Calculations with r2SCAN in VASP gave the band gap, formation energy and volume per atom of 16 crystals of space group C2 that contain arsenic, which are collected in this table. No calculation was needed for the mean atomic mass, which followed from the formula.

```
crystal         band gap (eV)  formation energy (eV/atom)  mean atomic mass (u)  volume per atom (Å³)
Nb4AsN3                   0.0                       −0.82                 61.07                  12.7
Nb3AsP2                   0.0                       −0.99                 69.26                  16.5
Ta3Nb2VAs3P3              0.0                       −0.81                 91.44                  16.3
AlGa3In2Sb2As4            0.3                       −0.34                 84.08                  26.7
Ga5As2P3                  1.7                       −0.49                 59.14                  21.2
Zn2SnPbSb2As2             0.0                       −0.11                106.25                  29.1
Zn4SiPb3As8               0.0                       −0.14                 94.41                  25.3
Cd4Ge3SnAs8               0.0                       −0.16                 86.60                  26.1
Cd2Si2SbAs3               0.7                       −0.13                 78.44                  25.5
Ga2In3As5                 0.3                       −0.41                 85.85                  26.0
AlIn3Sb2As2               0.5                       −0.33                 95.60                  30.1
Mg2Hg2Ge3PbAs8            0.0                       −0.15                 92.14                  26.1
B5As2P3                   1.4                       −0.33                 29.68                  12.4
Zn4Si3GeAs8               0.0                       −0.22                 63.61                  21.9
Cd4GeSn3As8               0.0                       −0.18                 92.36                  27.7
AlIn3As2N2                0.2                       −0.35                 68.66                  19.5
```

- In most cases, a larger volume per atom went with a higher mean atomic mass.
- One counterexample was AlGa3In2Sb2As4, whose volume per atom of 26.7 Å³ was larger than that of Zn4SiPb3As8, at 25.3 Å³. Its mean atomic mass, 84.08 u, was nevertheless lower than the 94.41 u found for Zn4SiPb3As8.
- The values for Cd2Si2SbAs3 and Ta3Nb2VAs3P3 did not follow the tendency either. The volume per atom was 25.5 Å³ for Cd2Si2SbAs3 and 16.3 Å³ for Ta3Nb2VAs3P3, so it was larger for Cd2Si2SbAs3, and yet the mean atomic mass of Cd2Si2SbAs3, at 78.44 u, was lower than the 91.44 u of Ta3Nb2VAs3P3.
- Splitting the table into the 3 crystals that contain niobium and the rest gave mean volumes per atom of 15.2 Å³ and 24.4 Å³.